The values of volume per atom and density shown here for 6 crystals that contain germanium were obtained from calculations with revPBE, run in ABINIT 10.8.3. The mean atomic mass in the table comes from the formula of each crystal rather than from the calculations.

| crystal | volume per atom (Å³) | density (g/cm³) | mean atomic mass (u) |
|---|---|---|---|
| HfGeO4 (P-4m2) | 11.123 | 7.84 | 52.5 |
| ZnGeN2 (R3m) | 12.199 | 5.65 | 41.5 |
| SiGe5N8 (F-43m) | 10.038 | 5.95 | 35.9 |
| GeO2 (Fd-3m) | 21.405 | 2.71 | 34.9 |
| TiGeO3 (cubic perovskite) | 11.865 | 4.72 | 33.7 |
| MgGeN2 (P3m1) | 12.566 | 4.13 | 31.2 |

- In density, the table spans from GeO2, at 2.71 g/cm³, up to HfGeO4, at 7.84 g/cm³.
- On the whole, volume per atom and density move in opposite directions here: where the volume per atom is larger, the density is mostly lower.
- A departure from this pattern is seen for HfGeO4 and SiGe5N8. Their volumes per atom are 11.123 Å³ and 10.038 Å³, so HfGeO4 has the larger volume per atom, but the densities are 7.84 g/cm³ and 5.95 g/cm³, so the density of HfGeO4 is higher.
- It may seem surprising that HfGeO4 is denser than SiGe5N8 while having more volume per atom. The explanation is the mass of its atoms: on average they weigh 52.5 u, against 35.9 u for SiGe5N8, which more than makes up for the extra volume.